# Sheets that contain tellurium compared by energy above the bulk and minimum direct gap

Using GPAW and the PBE+D3(BJ) method, we computed the energy above the bulk and minimum direct gap for 14 sheets that contain tellurium, and the table gathers them in one place.

```
crystal,form,energy above the bulk (J/m²),minimum direct gap (eV)
AlGaTe2,single layer,0.296,2.22
Ga6TeSe3S2,single layer,0.295,2.01
BiSb5Te9,single layer,0.455,0.94
SbAsTeSe2,3 layers,0.464,0.32
Bi2Sb2Te5Se,3 layers,0.421,0.30
CaAsTe3,3 layers,0.279,0.62
Mo5Te3Se7,single layer,0.564,1.43
Al2GaInTeSe3,4 layers,0.297,1.00
Mo3Te2Se3S,2 layers,0.545,1.26
Sb2As2Te3Se3,single layer,0.635,0.51
In4TeSeS2,2 layers,0.287,1.15
In2Sb2Te3S3,single layer,0.371,0.33
ScBiSb2Te6,2 layers,0.476,0.50
ZnSnTe2,2 layers,0.441,0.72
```

There is no evident pattern connecting the energy above the bulk with the minimum direct gap among these crystals.